Using VASP 6.6.1 and the PBEsol method, we computed the shear modulus, longitudinal speed of sound and density of states near the Fermi level for 10 crystals of space group Fm-3m, and the table gathers them in one place.

| crystal | shear modulus (GPa) | longitudinal speed of sound (km/s) | DOS within 0.2 eV of the Fermi level (states/eV per atom) |
|---|---|---|---|
| GaPt7 | 72 | 4.28 | 1.13 |
| TiRh7 | 165 | 6.52 | 0.86 |
| Zn6Mo | 50 | 4.89 | 0.73 |
| FeW3 | 118 | 5.09 | 0.61 |
| HfTaIr6 | 201 | 5.34 | 0.52 |
| Li3In | 16 | 3.87 | 0.39 |
| LiAg7 | 37 | 3.95 | 0.29 |
| Ba2TiRuO6 | 109 | 7.01 | 0.27 |
| Ba2FeWO6 | 74 | 5.69 | 0.22 |
| Zn2Ni6C | 85 | 6.07 | 0.20 |

- There is a general tendency in the table for a higher shear modulus to go along with a higher longitudinal speed of sound.
- Compare HfTaIr6 and Ba2TiRuO6: the shear modulus is higher for HfTaIr6 (201 GPa, against 109 GPa), while the longitudinal speed of sound is lower (5.34 km/s, against 7.01 km/s).
- Another case of this kind involves FeW3 and Ba2FeWO6. With a higher shear modulus of 118 GPa against 74 GPa for Ba2FeWO6, FeW3 might be expected to follow the tendency, yet its longitudinal speed of sound of 5.09 km/s is lower than the 5.69 km/s found for Ba2FeWO6.
- Of all the crystals in the table, HfTaIr6 has the highest shear modulus, at 201 GPa, and Li3In has the lowest, at 16 GPa.